### Calculated surface energy, mean nearest-neighbour distance and work function of films that contain bismuth

The surface energy, mean nearest-neighbour distance and work function of 9 films that contain bismuth have been calculated with PBEsol, using VASP 6.6.1. The results are collected in the following table.

| crystal | crystal structure | film | surface energy (J/m²) | mean nearest-neighbour distance (Å) | work function (eV) |
|---|---|---|---|---|---|
| Mg3Bi(111) | Cu3Au type | 10.5 Å | 0.54 | 3.1842 | 3.69 |
| Bi4Te2Se(11-20) | R-3m | 6.6 Å | 0.48 | 2.9503 | 4.31 |
| InNi2AuBi(11-20) | P3m1 | 6.5 Å | 1.05 | 2.5854 | 4.53 |
| CuBi(11-20) | NiAs type | 6.5 Å | 0.75 | 2.6539 | 4.41 |
| InAgBi(010) | Imm2 | 10.6 Å | 0.55 | 2.9988 | 4.22 |
| Na3Bi(110) | Fm-3m | 8.1 Å | 0.41 | 3.1636 | 3.58 |
| AuSnBi(11-20) | P3m1 | 10.5 Å | 0.60 | 2.8205 | 4.17 |
| PtBi(10-10) | NiAs type | 7.6 Å | 0.76 | 2.7765 | 4.25 |
| Zr2GaBi(010) | Amm2 | 3.9 Å | 1.55 | 2.7756 | 4.04 |

A tendency is seen for the mean nearest-neighbour distance to fall as the surface energy rises: a higher surface energy mostly goes with a smaller mean nearest-neighbour distance. Against the trend, a higher surface energy is found for Mg3Bi(111) than for Bi4Te2Se(11-20) (0.54 J/m² and 0.48 J/m²), whereas the mean nearest-neighbour distance of Mg3Bi(111) is larger: 3.1842 Å, compared with 2.9503 Å. For Zr2GaBi(010) a surface energy of 1.55 J/m² was obtained, the highest in the set, and for Na3Bi(110) one of 0.41 J/m², the lowest.